## Calculated elastic constant C33 and mean nearest-neighbour distance of crystals that contain indium

Calculations with PBEsol, carried out in SIESTA 5.4.2, give the elastic constant C33 and mean nearest-neighbour distance of the 8 crystals that contain indium listed below.

| crystal | C33 (GPa) | mean nearest-neighbour distance (Å) |
|---|---|---|
| InB2As3 (P3m1) | 27.96 | 2.1743 |
| LiInSe2 (I-42d) | 48.73 | 2.5540 |
| InPb (R-3m) | 56.41 | 3.4149 |
| InCd2CuS4 (I-42m) | 89.13 | 2.3819 |
| InCuTe2 (P3m1) | 92.14 | 2.6444 |
| In3AsP2 (P3m1) | 116.11 | 2.5748 |
| GaInP2 (P3m1) | 153.59 | 2.4226 |
| Sc2InN3 (P-3m1) | 381.15 | 2.2519 |

Judging from these values, elastic constant C33 and mean nearest-neighbour distance are not related in any evident manner. At one end of the range lies InPb, with a mean nearest-neighbour distance of 3.4149 Å. At the other lies InB2As3, with 2.1743 Å.